### Computed bulk modulus, transverse speed of sound and Poisson's ratio across crystals that contain silicon

Here are 12 crystals that contain silicon, with their bulk modulus, transverse speed of sound and Poisson's ratio as calculated with PET-MAD-S 1.6+D3(BJ) using UPET 0.3.1. Unlike the other columns, the mean atomic mass needs no calculation, since the formula alone fixes it.

```
crystal,mean atomic mass (u),bulk modulus (GPa),transverse speed of sound (km/s),Poisson's ratio
Zn2Cd2SiGeS8 (C2/m),51,83.57,2.47,0.36
Cu2HgSiS4 (I-42m),61,78.74,2.28,0.34
Si3GeO8 (P2/m),24,283.58,6.42,0.21
Si4GePbN8 (F-43m),36,251.70,4.97,0.24
ZrSiC2 (R3m),36,159.12,3.66,0.33
Si3Ge3N8 (R-3m),30,275.31,6.21,0.19
HfSiSn2O8 (Cmmm),48,233.00,4.11,0.28
Si2SnN4 (Imma),33,263.04,5.96,0.20
SnSiO4 (P-42_1m),35,244.06,4.83,0.26
Zr3HfSi4S4 (I4mm),58,128.96,3.91,0.22
Zr3Si3N8 (P-6),34,112.25,3.01,0.35
ZrSi3O8 (P2/m),25,271.09,6.11,0.23
```

By and large, the higher the Poisson's ratio, the lower the transverse speed of sound. The tendency has exceptions, among them Si4GePbN8 and Zr3HfSi4S4. Although the Poisson's ratio of Si4GePbN8 is higher, at 0.24 against 0.22, its transverse speed of sound is higher: 4.97 km/s against 3.91 km/s.